Below are 8 crystals that contain oxygen. For each, the volume per atom and band gap were calculated with LDA, using VASP 6.6.1.

| crystal | structure | volume per atom (Å³) | band gap (eV) |
|---|---|---|---|
| SiO2 | I-42d | 14.83 | 5.73 |
| TiSiO4 | P321 | 18.42 | 3.62 |
| TiSnO4 | I-4m2 | 12.40 | 2.38 |
| TaBiO4 | Cmcm | 13.75 | 2.13 |
| Ba6Na2BiAsO12 | R-3 | 15.90 | 2.04 |
| TaSbO5 | I4mm | 18.28 | 1.94 |
| MgZn3O4 | P-43m | 11.43 | 1.37 |
| RbW2O6 | Fd-3m | 14.99 | 0.00 |

The volume per atom reaches its maximum for TiSiO4 and its minimum for MgZn3O4. The two values are 18.42 Å³ and 11.43 Å³. The table gives no sign of a clear link between the band gap and the volume per atom.